Change in volume per atom, distance to the site's neighbours, maximum atomic spin moment and density of states near the Fermi level of point defects in crystals that contain ruthenium

Table 1 gives calculated values of change in volume per atom, distance to the site's neighbours, maximum atomic spin moment and density of states near the Fermi level for 6 point defects in crystals that contain ruthenium. The calculations used PBE and were run in VASP.

| crystal | crystal structure | defect | change in volume (%) | mean distance to neighbours (Å) | max. spin moment of an atom (μB) | DOS within 0.4 eV of the Fermi level (states/eV per atom) |
|---|---|---|---|---|---|---|
| Al6Co5Ru | P4/mmm | Mn-doped, cell of 24 atoms | 1.0 | 2.5337 | 2.161 | 0.483 |
| GaRu3 | P6_3/mmc | Si-doped, cell of 24 atoms | −0.6 | 2.6588 | 0.225 | 1.308 |
| Al4CoRhRu2 | P4/mmm | 12.5% Mo | 1.1 | 2.6574 | 1.233 | 0.484 |
| GdRu2Si2 | I4/mmm | 25% Au | 1.5 | 2.5237 | 6.782 | 0.565 |
| TaRu3 | Cu3Au type | Fe-doped, cell of 32 atoms | −0.4 | 2.7356 | 2.011 | 1.111 |
| AlNiCuRu | F-43m | Fe-doped, cell of 32 atoms | 0.2 | 2.5514 | 2.772 | 0.949 |

At 1.5 %, the change in volume per atom of GdRu2Si2 with 25% Au is the largest in the set. At −0.6 %, that of Si-doped GaRu3 is the smallest. The data show a tendency for the change in volume per atom and the density of states near the Fermi level to move in opposite directions. A crystal with a larger change in volume per atom mostly has a lower density of states near the Fermi level. One exception concerns GdRu2Si2 with 25% Au and Mn-doped Al6Co5Ru. Of the two, GdRu2Si2 with 25% Au has the larger change in volume per atom, at 1.5 % compared with 1.0 %. Its density of states near the Fermi level of 0.565 states/eV per atom is nevertheless higher than the 0.483 states/eV per atom found for Mn-doped Al6Co5Ru.